Notes on crystals that contain germanium: elastic constant C11, elastic constant C12 and shear modulus

The table below covers 15 crystals that contain germanium. Its columns give the elastic constant C11, elastic constant C12 and shear modulus. None of these values was measured. They come from LDA calculations in CP2K 2026.2.

```json
[
  {"crystal": "Cd2Ge", "structure": "antifluorite", "C11 (GPa)": 76, "C12 (GPa)": 55.00, "shear modulus (GPa)": 11.3},
  {"crystal": "GaGeTe3", "structure": "P-31m", "C11 (GPa)": 82, "C12 (GPa)": 29.63, "shear modulus (GPa)": 14.9},
  {"crystal": "GeSnSeS", "structure": "P3m1", "C11 (GPa)": 59, "C12 (GPa)": 24.38, "shear modulus (GPa)": 16.4},
  {"crystal": "GeS2", "structure": "I-42d", "C11 (GPa)": 51, "C12 (GPa)": 1.12, "shear modulus (GPa)": 18.2},
  {"crystal": "Ge2Se3S", "structure": "P3m1", "C11 (GPa)": 129, "C12 (GPa)": 49.82, "shear modulus (GPa)": 20.5},
  {"crystal": "ZnGeSb2", "structure": "I-42d", "C11 (GPa)": 85, "C12 (GPa)": 41.40, "shear modulus (GPa)": 30.9},
  {"crystal": "CdGeAs2", "structure": "I-42d", "C11 (GPa)": 96, "C12 (GPa)": 50.79, "shear modulus (GPa)": 31.4},
  {"crystal": "NiGe2", "structure": "fluorite", "C11 (GPa)": 173, "C12 (GPa)": 105.93, "shear modulus (GPa)": 35.3},
  {"crystal": "Ge2Sn2TeSe3", "structure": "P4/mmm", "C11 (GPa)": 167, "C12 (GPa)": 7.85, "shear modulus (GPa)": 37.8},
  {"crystal": "SiGe2Pb", "structure": "P-4m2", "C11 (GPa)": 120, "C12 (GPa)": 25.04, "shear modulus (GPa)": 39.0},
  {"crystal": "SiGe2Pb", "structure": "P3m1", "C11 (GPa)": 117, "C12 (GPa)": 38.46, "shear modulus (GPa)": 39.2},
  {"crystal": "GeSn2C", "structure": "R3m", "C11 (GPa)": 128, "C12 (GPa)": 49.97, "shear modulus (GPa)": 42.1},
  {"crystal": "Ge7C", "structure": "P3m1", "C11 (GPa)": 160, "C12 (GPa)": 52.00, "shear modulus (GPa)": 58.2},
  {"crystal": "Fe3Ge2", "structure": "P-6m2", "C11 (GPa)": 292, "C12 (GPa)": 151.07, "shear modulus (GPa)": 81.6},
  {"crystal": "Si3Ge3N8", "structure": "R3", "C11 (GPa)": 449, "C12 (GPa)": 144.63, "shear modulus (GPa)": 132.1}
]
```

The highest elastic constant C11 belongs to Si3Ge3N8 (449 GPa). The lowest elastic constant C11 belongs to GeS2 (51 GPa). Compare the elastic constant C11 with the shear modulus. On the whole, a higher elastic constant C11 comes with a higher shear modulus.

The tendency does not always hold. For NiGe2 the elastic constant C11 is 173 GPa, for GeSn2C it is 128 GPa. The shear modulus of NiGe2 is 35.3 GPa, which is lower than the 42.1 GPa of GeSn2C. The 3 crystals that contain silicon have a mean elastic constant C11 of 229 GPa. For the others the mean is 125 GPa.